**Density, mean nearest-neighbour distance and Fermi velocity for a set of crystals of space group P-3m1**

The density, mean nearest-neighbour distance and Fermi velocity of 13 crystals of space group P-3m1 were calculated with LDA in Quantum ESPRESSO, and the results are collected in the following table. Of the quantities in the table, the mean atomic mass alone is fixed by the formula and is not a calculated result.

| crystal | density (g/cm³) | mean atomic mass (u) | mean nearest-neighbour distance (Å) | mean Fermi velocity (×10⁵ m/s) |
|---|---|---|---|---|
| AlAg | 7.076 | 67.4 | 2.69 | 8.5 |
| WMo2 | 13.709 | 125.2 | 2.70 | 7.8 |
| NbMo2 | 10.049 | 94.9 | 2.72 | 7.7 |
| NbMoN2 | 9.001 | 54.2 | 2.16 | 6.2 |
| ReMoP2 | 10.346 | 86.0 | 2.41 | 5.5 |
| RhRu | 12.835 | 102.0 | 2.60 | 4.8 |
| RuMo | 11.571 | 98.5 | 2.64 | 4.5 |
| TaAl | 10.457 | 104.0 | 2.79 | 4.2 |
| NbAl | 6.004 | 59.9 | 2.79 | 4.1 |
| LiTiS2 | 3.352 | 29.7 | 2.44 | 4.0 |
| WMoC2 | 12.418 | 76.0 | 2.18 | 3.6 |
| MnCu2 | 9.509 | 60.7 | 2.43 | 3.5 |
| TiMoC2 | 6.784 | 42.0 | 2.17 | 3.1 |

The highest density in the table belongs to WMo2 (13.709 g/cm³), the lowest density to LiTiS2 (3.352 g/cm³). Density and mean atomic mass are positively correlated in this set: crystals whose density is higher mostly have a higher mean atomic mass. Compared with NbMo2, WMoC2 combines a higher density (12.418 g/cm³ versus 10.049 g/cm³) with a lower mean atomic mass (76.0 u versus 94.9 u), contrary to the tendency stated above. The lower density of NbMo2 compared with WMoC2, despite its heavier atoms, follows from its volume per atom of 15.69 Å³, against 10.16 Å³. Density being mean atomic mass over volume per atom, no other factor is involved.